We ran PBE calculations in CP2K for 7 single layers. The table gives the resulting effective electron mass and effective hole mass for each of them.

```
crystal   electron mass (mₑ)  hole mass (mₑ)
CaHBr                    0.7            2.61
HfPtSe3S                 0.5            0.32
LaBiSe2O                 0.1            0.14
TiO2                     2.7            2.13
ZrHfSe4                  0.3            0.18
CaHCl                    0.7            5.04
Ge2SeS                   0.2            0.31
```

On the whole, a larger effective hole mass tends to come with a larger effective electron mass. This does not hold for CaHCl and TiO2. The effective hole mass of CaHCl is larger (5.04 mₑ against 2.13 mₑ), but its effective electron mass of 0.7 mₑ is smaller than the 2.7 mₑ of TiO2. The largest effective hole mass in the table belongs to CaHCl, with 5.04 mₑ, and the smallest to LaBiSe2O, with 0.14 mₑ.